# Crystals that contain platinum and their calculated elastic constant C13 and volume per atom

What you see in the table are the elastic constant C13 and volume per atom of 12 crystals that contain platinum, calculated with PET-OMat-S+D3(BJ) using UPET.

```
crystal,structure,C13 (GPa),volume per atom (Å³)
CsPt2Te3,R-3m,14,32.1
PtSn2SeS5,P3m1,19,21.1
Hf2InPt2Sb,I-42d,109,21.0
PtSn2S6,P-3m1,20,20.7
HfPtS4,P3m1,14,20.1
ZrPt3S8,P-3m1,29,19.2
Zr2Pt2SiGe,R3m,112,19.0
Pt2SnS6,P-3m1,25,19.0
Pt3SnS8,P-3m1,30,18.6
Ti2GaPt2Sb,I-42d,120,18.4
Pt4SeS7,P3m1,31,17.6
Ti3Pt3SiGe2,I-4m2,139,17.1
```

If you sort by volume per atom, the elastic constant C13 tends to drop as you go along. It is a tendency, not a strict rule. Not every pair fits. For Hf2InPt2Sb the volume per atom is 21.0 Å³ and for Pt2SnS6 it is 19.0 Å³, so Hf2InPt2Sb is ahead there. Its elastic constant C13, however, is higher: 109 GPa for Hf2InPt2Sb, 25 GPa for Pt2SnS6. ZrPt3S8 and Zr2Pt2SiGe have nearly the same volume per atom, 19.2 Å³ and 19.0 Å³, but their elastic constant C13 differs clearly: 29 GPa against 112 GPa.